Computed with LDA (GPAW): ionisation energy and band gap for 10 films with (11-20) faces that contain selenium. The crystal structures used here were relaxed with PBEsol first.

| crystal | crystal structure | film | ionisation energy (eV) | band gap (eV) |
|---|---|---|---|---|
| Zn2TeSe(11-20) | P3m1 | 4.1 Å | 5.9 | 2.9 |
| Zn2SeS(11-20) | R3m | 7.8 Å | 6.1 | 2.1 |
| MgZnSe2(11-20) | P3m1 | 10.2 Å | 6.2 | 2.2 |
| Cd2HgTe2Se(11-20) | P3m1 | 9.0 Å | 5.5 | 1.0 |
| Zn3SeS2(11-20) | P3m1 | 3.9 Å | 6.2 | 2.6 |
| Pb2SeS(11-20) | R-3m | 8.5 Å | 4.7 | 1.1 |
| MgSe(11-20) | wurtzite | 8.4 Å | 6.5 | 2.7 |
| InCuSe2(11-20) | R3m | 8.2 Å | 5.1 | 0.3 |
| TlBiTeSe(11-20) | R3m | 8.7 Å | 4.8 | 0.7 |
| NaInSe2(11-20) | R-3m | 5.9 Å | 4.8 | 0.7 |

Crystals with a larger band gap mostly have a higher ionisation energy too. Pb2SeS(11-20) and InCuSe2(11-20) go against this: Pb2SeS(11-20) has the larger band gap (1.1 eV vs 0.3 eV), yet its ionisation energy is lower (4.7 eV vs 5.1 eV). Zn2TeSe(11-20) has the largest band gap (2.9 eV), InCuSe2(11-20) the smallest (0.3 eV). For the 4 entries that contain zinc, the band gap averages 2.5 eV. The remaining ones average 1.1 eV.